In this section we turn to 8 point defects in crystals that contain gallium, whose change in volume per atom and maximum gap near the Fermi level were calculated with PBEsol using Quantum ESPRESSO 7.5 and are set out in the table below.

```
crystal    crystal structure                                         defect  change in volume (%)  max. gap near the Fermi level (eV)
AlGa2As2P                 Cm  25% Cd, −1% biaxial strain in the (001) plane                   1.4                                 0.8
GaIn2P3                 P3m1                     Cd-doped, cell of 36 atoms                   0.8                                 0.5
AlGaO3                   R32                     Cl-doped, cell of 40 atoms                   5.1                                 3.5
MgGaInO4                 R3m                                          25% N                   2.9                                 0.6
Al2GaP3                 C222                     Sn-doped, cell of 24 atoms                   1.9                                 1.4
GaInO3                   R3c                                         25% Mo                   0.0                                 2.1
GaAlN2                  P3m1                                        6.25% O                   1.1                                 2.3
GaAlP2                    Pm                                         25% Zn                  −0.8                                 1.2
```

If one sets the change in volume per atom against the maximum gap near the Fermi level, no consistent pattern emerges for these crystals. The largest change in volume per atom in the table belongs to Cl-doped AlGaO3 and the smallest to GaAlP2 with 25% Zn, the two values being 5.1 % and −0.8 %.